Below are density, net spin moment per atom and mean nearest-neighbour distance for 15 crystals of four elements. The values were computed with PBEsol, using VASP.

\begin{tabular}{lrrr}
\hline
crystal & density (g/cm³) & net moment per atom (μB) & mean nearest-neighbour distance (Å) \\
\hline
LiMn3Fe2O8 (R3m) & 5.172 & 0.86 & 1.9083 \\
Ti3Cr2MoN6 (P-6) & 6.135 & 0.04 & 1.9734 \\
Sc2FeRuO6 (R3) & 5.276 & 0.39 & 1.9986 \\
Ce2AlFeO6 (Fm-3m) & 7.355 & 0.10 & 2.0082 \\
HfTi5Cr2N8 (I4/mmm) & 6.968 & 0.27 & 2.0395 \\
Cu2HgSnO4 (I-42m) & 7.734 & 0.05 & 2.0577 \\
Ti2CrCN2 (P-3m1) & 5.647 & 0.37 & 2.0849 \\
Sr2CaOsO6 (Fm-3m) & 6.035 & 0.16 & 2.1367 \\
Ba3Sr3V2N6 (P-6) & 4.673 & 0.04 & 2.1740 \\
Co2NiSn2S2 (C2/m) & 7.470 & 0.02 & 2.2910 \\
Co4NiCu2Pt (P2/m) & 11.255 & 0.93 & 2.4746 \\
Al3CoNiRh (P3m1) & 6.867 & 0.09 & 2.4758 \\
Fe3Co3NiPd2 (P31m) & 9.656 & 1.57 & 2.4858 \\
Mn2PbTe2Se (Imm2) & 5.543 & 1.66 & 2.6761 \\
Cs2VPbCl6 (Fm-3m) & 4.209 & 0.30 & 2.7355 \\
\hline
\end{tabular}

Sorting by net spin moment per atom gives no clear pattern in mean nearest-neighbour distance. The largest net spin moment per atom belongs to Mn2PbTe2Se, at 1.66 μB. The smallest belongs to Co2NiSn2S2, at 0.02 μB.